## Notes on crystals of space group R-3m that contain carbon: lattice parameter a and c-axis Drude plasma energy

Calculations with r2SCAN in the unnamed plane-wave code give the lattice parameter a and c-axis Drude plasma energy of 18 crystals of space group R-3m that contain carbon. The table collects the results.

| crystal | a (Å) | c-axis Drude plasma energy (eV) |
|---|---|---|
| V2GaC | 2.92 | 4.2 |
| TaSiC2 | 2.98 | 6.3 |
| TiVC2 | 2.99 | 5.0 |
| VMoC2 | 3.01 | 6.7 |
| Ti2AlC | 3.06 | 2.0 |
| Ti2GaC | 3.07 | 2.6 |
| Ti3C2 | 3.07 | 2.8 |
| Ti2C | 3.08 | 3.0 |
| NbAlC2 | 3.12 | 4.4 |
| ZrVC2 | 3.14 | 5.1 |
| Nb2GaC | 3.15 | 4.9 |
| TaNbC2 | 3.16 | 6.7 |
| ZrTiC2 | 3.21 | 3.7 |
| HfNbC2 | 3.22 | 6.0 |
| Hf2GaC | 3.28 | 2.9 |
| Hf2C | 3.29 | 3.6 |
| Hf3C2 | 3.29 | 3.1 |
| ZrHfC2 | 3.31 | 3.5 |

In lattice parameter a, ZrTiC2 and HfNbC2 are nearly alike, at 3.21 Å and 3.22 Å. In c-axis Drude plasma energy they differ clearly, at 3.7 eV and 6.0 eV. Knowing the lattice parameter a of a crystal in this table does not tell us much about its c-axis Drude plasma energy. We may divide the table into two groups. The 4 crystals that contain niobium have a mean c-axis Drude plasma energy of 5.5 eV. The others have one of 3.9 eV.